**Calculated change in volume per atom and distance to the site's neighbours for point defects in crystals that contain platinum**

For 15 point defects in crystals that contain platinum I calculated the change in volume per atom and distance to the site's neighbours with MACE-MPA-0 in MACE. The results are in the table that follows.

| crystal | crystal structure | defect | change in volume (%) | mean distance to neighbours (Å) |
|---|---|---|---|---|
| PdPt3Si4 | Pm | Co-doped, cell of 32 atoms | -1.18 | 2.590 |
| PtMo3 | Pm-3n | Ni-doped, cell of 32 atoms | -0.87 | 2.747 |
| AuPt3 | Cmmm | Zn-doped, cell of 32 atoms | -0.85 | 2.786 |
| Pt2Ge | P-62m | 16.7% Pd | -0.47 | 2.744 |
| FeNiPdPt | Pmmm | 25% Al | -0.40 | 2.668 |
| FeNi6Pt | P4/mmm | Pd-doped, cell of 32 atoms | -0.13 | 2.586 |
| ZnPt3 | Cu3Au type | Pd-doped, cell of 32 atoms | -0.01 | 2.773 |
| CoPtSiGe | Pmc2_1 | Fe-doped, cell of 32 atoms | 0.18 | 2.577 |
| Ti2GaPt2Sb | I-42d | Nb-doped, cell of 24 atoms | 0.41 | 2.911 |
| NiPtSi2 | Pmc2_1 | 12.5% Cu | 0.51 | 2.575 |
| BaPt5 | P6/mmm | 6.67% Ag | 0.76 | 2.777 |
| La3GdPt4Bi4 | P-43m | Ga-doped, cell of 24 atoms | 1.26 | 3.058 |
| Fe6PdPt | P4/mmm | 16.7% Ru | 1.78 | 2.671 |
| FePt | P4/mmm | 25% Au, +1.6% biaxial strain in the (001) plane | 2.19 | 2.733 |
| PtSi | Pnma | 12.5% Pb | 6.01 | 2.841 |

Of all entries, PtSi with 12.5% Pb shows the largest change in volume per atom (6.01 %), while Co-doped PdPt3Si4 shows the smallest change in volume per atom (-1.18 %). Comparing change in volume per atom with distance to the site's neighbours across these crystals gives no recognisable trend. Ni-doped PtMo3 and FePt with 25% Au differ little in distance to the site's neighbours (2.747 Å versus 2.733 Å) and clearly in change in volume per atom (-0.87 % versus 2.19 %).